The table lists work function and density of states near the Fermi level for 6 films with (11-20) faces, calculated with PBEsol+D3(BJ) in Quantum ESPRESSO 7.5. The crystal structures were relaxed beforehand with PBEsol.

```
crystal          crystal structure                     film  work function (eV)  DOS within 0.2 eV of the Fermi level (states/eV per atom)
BaCa2Si6(11-20)                  –  12 Å, Ba at the surface                3.03                                                        0.3
SrCa2Si6(11-20)                  –  12 Å, Sr at the surface                3.49                                                        0.2
Ca2LaSi6(11-20)                  –  12 Å, La at the surface                3.77                                                        0.3
CaSi2(11-20)                     –  12 Å, Ca at the surface                3.99                                                        0.2
GaInSbN(11-20)                 R3m                    9.7 Å                4.30                                                        0.1
S(11-20)                     Pm-3m                   12.5 Å                5.19                                                        0.5
```

From these data, no systematic connection between work function and density of states near the Fermi level can be stated. Work function ranges from 3.03 eV for BaCa2Si6(11-20) to 5.19 eV for S(11-20).